**Single layers: electron affinity and minimum direct gap**

What this table holds is the electron affinity and minimum direct gap of 11 single layers. None of it is measured: every value comes from LDA calculations run in Quantum ESPRESSO. All crystal structures had been relaxed with PBE+D3(BJ) before these calculations were run.

```
crystal  electron affinity (eV)  minimum direct gap (eV)
Mg4H2O5                    1.18                      2.7
CdI2                       4.23                      2.5
GaTe                       4.15                      1.8
MoSe2                      4.00                      1.6
WMoSe4                     3.95                      1.5
ZrSe2                      5.44                      1.0
SnSe2                      5.55                      1.0
Sb2Te3                     4.44                      0.9
P                          4.46                      0.6
NiPtO4                     7.11                      0.5
GaCuBr4                    5.03                      0.5
```

Looking across the table, a larger electron affinity tends to come with a smaller minimum direct gap. The tendency does not hold for every pair. CdI2 has the larger electron affinity (4.23 eV against 3.95 eV for WMoSe4), yet its minimum direct gap of 2.5 eV is larger than that of WMoSe4, at 1.5 eV.